For 10 crystals of space group Imma that contain tungsten, the band gap and lattice parameter c below were calculated with PBEsol using the unnamed plane-wave code. With PBEsol, calculated band gaps are usually smaller than those measured.

```
crystal  band gap (eV)    c (Å)
WMoSi4             0.0   9.0417
RbNbWO6            2.8  10.3885
TiTaW              0.0   7.3630
AlCuW              0.0   6.7393
CoIrW              0.0   6.7887
LiWAsO6            2.4   9.8050
LiWSbO6            2.8  10.2365
WMo                0.0   8.8919
CsNbWO6            2.8  10.4066
HfWS4              0.0   9.6996
```

The lattice parameter c mostly follows the band gap, being larger in crystals whose band gap is larger. The lattice parameter c ranges from 6.7393 Å for AlCuW to 10.4066 Å for CsNbWO6.